I ran LDA calculations in CP2K 2026.2 for 7 sheets that contain antimony, and the table below gives the mean nearest-neighbour distance, interlayer binding energy and layer spacing that came out of them.

| crystal | form | mean nearest-neighbour distance (Å) | binding energy of the two layers (J/m²) | layer spacing (Å) |
|---|---|---|---|---|
| BiSbTeSe2 | parallel, Se over Te | 2.887 | 0.326 | 9.4510 |
| GeSb2Se4 | parallel, Se over Se | 2.747 | 0.129 | 13.6898 |
| GaSb | turned 180°, Sb over Sb | 2.735 | 0.253 | 9.3644 |
| ScGe2SbSe5 | parallel, Se over Se | 2.708 | 0.118 | 16.3907 |
| GeSb2S4 | parallel, S over a deeper S | 2.628 | 0.307 | 12.1389 |
| GaSbSe2S | parallel, Se over S | 2.604 | 0.107 | 9.7566 |
| BSb | parallel, Sb over Sb | 2.120 | 0.069 | 4.4815 |

The mean nearest-neighbour distance follows the interlayer binding energy fairly well, in the sense that crystals whose interlayer binding energy is higher mostly have a larger mean nearest-neighbour distance too. GeSb2S4 and GeSb2Se4 go against the trend. With an interlayer binding energy of 0.307 J/m², GeSb2S4 lies above GeSb2Se4 at 0.129 J/m², while its mean nearest-neighbour distance is smaller, at 2.628 Å against 2.747 Å. No crystal in the table has an interlayer binding energy above that of BiSbTeSe2, which is 0.326 J/m², or below that of BSb, which is 0.069 J/m².